### The density, minimum direct gap and volume per atom of crystals that contain lead from calculations

We use VASP 6.6.1 with r2SCAN to calculate the density, minimum direct gap and volume per atom of 11 crystals that contain lead. The table shows the results. Unlike the other columns, the mean atomic mass is not a calculated result but follows from the formula.

| crystal | mean atomic mass (u) | density (g/cm³) | minimum direct gap (eV) | volume per atom (Å³) |
|---|---|---|---|---|
| PbHBrO (Pnma) | 76 | 6.569 | 3.64 | 19.22 |
| SnPbO3 (Amm2) | 75 | 8.981 | 3.02 | 13.83 |
| SnPbSeS (Amm2) | 109 | 6.700 | 1.11 | 27.07 |
| ZnPb2O3 (C2/m) | 88 | 7.460 | 2.32 | 19.58 |
| Pb2OF2 (P4_2/nmc) | 94 | 8.285 | 3.40 | 18.78 |
| Ta2PbBi2O9 (I4/mmm) | 81 | 9.875 | 3.18 | 13.59 |
| SnPb4Se2S3 (I4/mmm) | 120 | 7.268 | 0.36 | 27.45 |
| SnPb3Te4 (C2/m) | 156 | 7.577 | 0.78 | 34.26 |
| ZnSn2PbO6 (R3) | 61 | 7.968 | 2.38 | 12.63 |
| Li2GePbS4 (I-42m) | 53 | 4.194 | 2.71 | 20.88 |
| TlPbI3 (Pnma) | 158 | 6.290 | 2.83 | 41.83 |

The largest volume per atom we find is that of TlPbI3, 41.83 Å³, and the smallest volume per atom is that of ZnSn2PbO6, 12.63 Å³. The mean atomic mass and the volume per atom mostly rise together: a higher mean atomic mass usually comes with a larger volume per atom. Ta2PbBi2O9 does not follow this trend. Its mean atomic mass is higher than that of Li2GePbS4 (81 u against 53 u), but its volume per atom is smaller (13.59 Å³ against 20.88 Å³). For the volume per atom, we find a mean of 16.27 Å³ among the 6 crystals that contain oxygen and a mean of 30.30 Å³ among the others. Whether all of these crystals can be made is a question these calculations do not answer, and some of them exist only on paper.